# A table of crystals that contain magnesium and their mean nearest-neighbour distance, effective hole mass and band gap

We calculated the mean nearest-neighbour distance, effective hole mass and band gap of 8 crystals that contain magnesium. The method was optB88-vdW, and the program was SIESTA. The results fill the table below.

```
crystal              mean nearest-neighbour distance (Å)  hole mass (mₑ)  band gap (eV)
MgCdHF3 (Cmcm)                                      1.91           2.215            4.3
Mg2GeSnN4 (Pc)                                      2.00           0.489            1.6
MgZn2CdO4 (Pm)                                      2.01           0.595            0.9
Mg3SiGe2P3N3 (P31m)                                 2.01           0.358            1.4
Mg2ZnO3 (P-3m1)                                     2.13           1.129            3.1
Mg2Zn2SeS3 (Amm2)                                   2.43           0.507            2.2
MgHg3Ge2Se8 (C2)                                    2.53           0.183            0.4
Mg6SbAs3 (Cm)                                       2.71           0.154            0.7
```

At the top for mean nearest-neighbour distance stands Mg6SbAs3, with 2.71 Å. At the bottom stands MgCdHF3, with 1.91 Å. Sort the crystals by effective hole mass, and the mean nearest-neighbour distance mostly falls as you go. The tendency does not hold for Mg2ZnO3 and Mg2GeSnN4. With 1.129 mₑ against 0.489 mₑ, Mg2ZnO3 has the larger effective hole mass, but with 2.13 Å against 2.00 Å, its mean nearest-neighbour distance is larger.